## Table of ionisation energy, electron affinity and minimum direct gap, films with (010) faces

Listed: ionisation energy, electron affinity and minimum direct gap of 9 films with (010) faces. All values were calculated with PBE in CP2K. The calculations used structures previously relaxed with r2SCAN.

```
crystal	crystal structure	film	ionisation energy (eV)	electron affinity (eV)	minimum direct gap (eV)
KCSN(010)	Pbcm	6.6 Å	6.119	1.748	4.37
BaCSNCl(010)	P2_1/m	4.6 Å	6.441	2.252	4.20
YNbO4(010)	Imm2	13.2 Å	6.595	2.841	3.76
Ta2O5(010)	Cmmm	6.5 Å	5.584	3.659	3.06
NaHO(010)	P2_1/m	5.1 Å	4.067	1.649	2.44
Al4GaAs5(010)	Cm	4.0 Å	5.675	3.735	2.11
Ga2InAs3(010)	Cmc2_1	3.5 Å	5.237	3.566	1.79
ZnCdTe2(010)	Cm	6.6 Å	5.218	3.547	1.67
ScAlIn2N4(010)	Cm	8.5 Å	4.827	3.640	1.20
```

As a rule, the ionisation energy rises with the minimum direct gap in this table. KCSN(010) and YNbO4(010) run against this. KCSN(010) has the larger minimum direct gap (4.37 eV against 3.76 eV), but its ionisation energy, 6.119 eV, is lower than the 6.595 eV of YNbO4(010). NaHO(010) and Ga2InAs3(010) likewise depart from the tendency. The minimum direct gap of NaHO(010) is larger (2.44 eV against 1.79 eV), but its ionisation energy, at 4.067 eV, is lower than the 5.237 eV of Ga2InAs3(010). The ionisation energy ranges from 4.067 eV for NaHO(010) to 6.595 eV for YNbO4(010).